Results for crystals of space group P3m1: minimum direct gap, density and mean nearest-neighbour distance

The calculations used r2SCAN+D3(BJ) as implemented in GPAW 26.7.0. They were carried out for 13 crystals of space group P3m1. The table gives the resulting minimum direct gap, density and mean nearest-neighbour distance. The mean atomic mass is not a result of the calculations. It follows from the formula.

```
crystal       mean atomic mass (u)  minimum direct gap (eV)  density (g/cm³)  mean nearest-neighbour distance (Å)
CsMgBiH6                        41                    3.413              3.6                                 1.93
PbI2                           154                    2.633              5.9                                 3.24
Al2AsP                          40                    2.504              3.1                                 2.39
MgSiN2                          20                    2.252              3.1                                 1.78
ZrSnS4                          56                    1.972              4.1                                 2.56
SiSeS                           46                    1.801              3.9                                 2.37
Sn4TeSe4S3                      85                    1.042              5.4                                 2.66
CuAsPCl                         51                    0.831              4.6                                 2.44
AlIn2Sb3                       104                    0.711              5.3                                 2.73
Cd2TeSe                        108                    0.694              5.7                                 2.69
GaIn3Te4                       116                    0.605              5.6                                 2.74
AlGa3Sb4                        90                    0.553              5.3                                 2.64
Ga5In3Te3Se5                    92                    0.251              5.4                                 2.57
```

Where the mean nearest-neighbour distance is larger, the mean atomic mass is mostly higher too. Sn4TeSe4S3 and Ga5In3Te3Se5 go against this tendency. Sn4TeSe4S3 has the larger mean nearest-neighbour distance, 2.66 Å against 2.57 Å. Yet its mean atomic mass is lower, 85 u against 92 u. The largest mean nearest-neighbour distance in the table belongs to PbI2, with 3.24 Å. The smallest belongs to MgSiN2, with 1.78 Å.